I computed the electron affinity and band gap of 11 sheets that contain aluminium at the LDA level with GPAW 26.7.0, and the table below summarizes the values.

```
crystal            form  electron affinity (eV)  band gap (eV)
Al4Te2SeS  single layer                    4.20            1.6
AlTe       single layer                    3.54            1.5
AlSb       single layer                    4.31            0.9
Al3BN4     single layer                    2.61            3.0
AlBN2      single layer                    2.17            3.3
AlAs       single layer                    3.98            1.4
AlN        single layer                    2.63            3.0
AlSe           2 layers                    4.21            1.6
Al2SeS         4 layers                    4.40            1.4
LiAlI4     single layer                    4.53            1.5
AlP        single layer                    3.28            2.3
```

I obtain the largest electron affinity for LiAlI4, with 4.53 eV, and the smallest for AlBN2, with 2.17 eV. The band gap and the electron affinity mostly move in opposite directions in this table: a larger band gap usually goes with a smaller electron affinity. For Al4Te2SeS and AlTe, the trend is reversed: Al4Te2SeS has the larger band gap of the two (1.6 eV and 1.5 eV), but the electron affinity of Al4Te2SeS (4.20 eV) is larger than that of AlTe (3.54 eV).